Calculated elastic constant C13, minimum optical phonon frequency and volume per atom of crystals of three elements

Below are the elastic constant C13, minimum optical phonon frequency and volume per atom of 9 crystals of three elements. All values were calculated with PET-OMAD-S, using UPET 0.3.1.

```
crystal	C13 (GPa)	min. optical phonon at Γ (cm⁻¹)	volume per atom (Å³)
LaIrSi3 (I4mm)	89.3	102.5	17.67
TaNbIr6 (P-6m2)	181.3	99.6	14.59
AlCuRh2 (P4/mmm)	169.8	96.6	12.75
WMo5N6 (P-3m1)	238.3	86.8	9.81
LaGa3Pt (I4mm)	74.9	60.4	19.52
Ga4SiSn3 (I-42m)	35.6	24.7	21.16
Zn6HgTe7 (R3m)	28.7	17.5	28.90
Hg5Te4Se (I4/mmm)	27.9	11.3	26.30
ReMoO6 (P6/mmm)	35.2	-107.8	14.69
```

In the table, LaIrSi3 has the highest minimum optical phonon frequency, at 102.5 cm⁻¹, and ReMoO6 has the lowest minimum optical phonon frequency, at −107.8 cm⁻¹. In most cases, a crystal whose minimum optical phonon frequency is higher also has a higher elastic constant C13. Compare LaIrSi3 with WMo5N6: the minimum optical phonon frequency is 102.5 cm⁻¹ and 86.8 cm⁻¹, so LaIrSi3 has the higher minimum optical phonon frequency. The elastic constant C13 of LaIrSi3 (89.3 GPa) is nevertheless lower than that of WMo5N6 (238.3 GPa). Convention: a minus sign on a phonon frequency marks it as imaginary. Any such value means that the structure, as given, is not stable.